# Computed minimum optical phonon frequency and volume per atom for crystals that contain indium

For 11 crystals that contain indium, the table lists the minimum optical phonon frequency and volume per atom as computed with PET-MAD-S 1.6+D3(BJ). I ran all calculations in UPET 0.3.1.

| crystal | structure | min. optical phonon at Γ (cm⁻¹) | volume per atom (Å³) |
|---|---|---|---|
| GaInTe3 | Cmc2_1 | 26.8 | 31.797 |
| In4SbP3 | Amm2 | 37.7 | 27.449 |
| In10SbAsP8 | Pm | 31.6 | 26.417 |
| InS | P6_3/mmc | 22.4 | 26.349 |
| AlIn7S8 | Cm | 23.0 | 25.689 |
| GaIn2As2P | P-4m2 | 42.4 | 25.178 |
| Ga3In2As5 | C2 | 73.2 | 24.546 |
| GaInS2 | R3m | 57.0 | 23.696 |
| YScInN3 | Imm2 | 131.4 | 12.750 |
| AlInO3 | R32 | 160.5 | 10.449 |
| Sc2Al2InN5 | R-3m | 108.2 | 10.195 |

A larger volume per atom mostly goes along with a lower minimum optical phonon frequency in this set. An exception is found for In4SbP3 and AlIn7S8: the volume per atom of In4SbP3 is larger (27.449 Å³ against 25.689 Å³), yet its minimum optical phonon frequency is higher (37.7 cm⁻¹ against 23.0 cm⁻¹). AlInO3 shows the highest minimum optical phonon frequency in the table, 160.5 cm⁻¹, while InS shows the lowest, 22.4 cm⁻¹. The mean minimum optical phonon frequency is 97.2 cm⁻¹ for the 3 crystals that contain aluminium and 52.8 cm⁻¹ for those that do not.